### Minimum optical phonon frequency, shear modulus and density of crystals that contain hafnium

This table gives 12 crystals that contain hafnium and their minimum optical phonon frequency, shear modulus and density. All values come from PET-MAD-S 1.6 calculations run in UPET 0.3.1.

| crystal | min. optical phonon at Γ (cm⁻¹) | shear modulus (GPa) | density (g/cm³) |
|---|---|---|---|
| HfW2SnSe8 (C2/m) | -134.9 | 22.36 | 7.3 |
| HfPbO3 (cubic perovskite) | -134.2 | 87.60 | 10.2 |
| SrHfBr2 (P-3m1) | 50.2 | 28.76 | 7.1 |
| Hf3W2C5 (I-4m2) | 63.3 | 67.25 | 11.0 |
| HfNbN2 (P6_3/mmc) | 80.3 | 130.02 | 11.1 |
| HfNb4C2N3 (R-3m) | 84.1 | 122.05 | 9.1 |
| ZrHfPdSi (Pm) | 87.5 | 43.14 | 9.2 |
| HfSiSe (P4/nmm) | 89.8 | 60.26 | 8.6 |
| Zr2HfCN2 (P3m1) | 114.5 | 147.04 | 9.0 |
| ZrHf2C2N (I4mm) | 114.8 | 165.19 | 10.8 |
| Hf4CN2 (I4/mmm) | 130.7 | 147.33 | 13.2 |
| HfVMoSi6 (P2) | 134.9 | 130.49 | 6.6 |

The minimum optical phonon frequency ranges from -134.9 cm⁻¹ for HfW2SnSe8 to 134.9 cm⁻¹ for HfVMoSi6. Crystals with a higher minimum optical phonon frequency mostly have a higher shear modulus as well. ZrHfPdSi goes against this tendency when set beside HfPbO3. Its minimum optical phonon frequency is higher (87.5 cm⁻¹ against -134.2 cm⁻¹). Its shear modulus is lower (43.14 GPa against 87.60 GPa). A similar minimum optical phonon frequency does not mean a similar shear modulus. HfW2SnSe8 and HfPbO3 have a minimum optical phonon frequency of -134.9 cm⁻¹ and -134.2 cm⁻¹, but a shear modulus of 22.36 GPa and 87.60 GPa.

The phonon frequencies are given in the table. Any negative entry is an imaginary frequency. Such a frequency indicates that the structure is not stable in this form.